Calculations with PW91, run in SIESTA 5.4.2, provide the band gap and effective electron mass of the 6 crystals of space group P4mm below. The geometries rest on a prior relaxation with PBEsol, a different method from the one used for the values. The formula of each crystal fixes its mean atomic mass, so this column is not a calculated result.

```json
[
  {"crystal": "Cs2LiAgCl4", "mean atomic mass (u)": 65.30, "band gap (eV)": 2.876, "electron mass (mₑ)": 0.391},
  {"crystal": "Cs2KLiCl4", "mean atomic mass (u)": 56.71, "band gap (eV)": 4.066, "electron mass (mₑ)": 0.512},
  {"crystal": "Cs2LiInCl4", "mean atomic mass (u)": 66.17, "band gap (eV)": 3.044, "electron mass (mₑ)": 0.567},
  {"crystal": "Sr2ZrHfO6", "mean atomic mass (u)": 54.09, "band gap (eV)": 3.429, "electron mass (mₑ)": 0.567},
  {"crystal": "Na2Zn2SiSe", "mean atomic mass (u)": 47.30, "band gap (eV)": 0.363, "electron mass (mₑ)": 0.151},
  {"crystal": "Na2Zn2SeC", "mean atomic mass (u)": 44.62, "band gap (eV)": 0.554, "electron mass (mₑ)": 0.118}
]
```

The 3 crystals that contain chlorine have a mean effective electron mass of 0.490 mₑ, the others a mean of 0.279 mₑ. The band gap and the effective electron mass mostly rise together: a larger band gap usually comes with a larger effective electron mass. Against the trend, the effective electron mass of Cs2KLiCl4 is smaller than that of Cs2LiInCl4, 0.512 mₑ against 0.567 mₑ, although its band gap is larger, 4.066 eV against 3.044 eV. These calculations say nothing about whether every crystal listed here can be made, and some are known only on paper.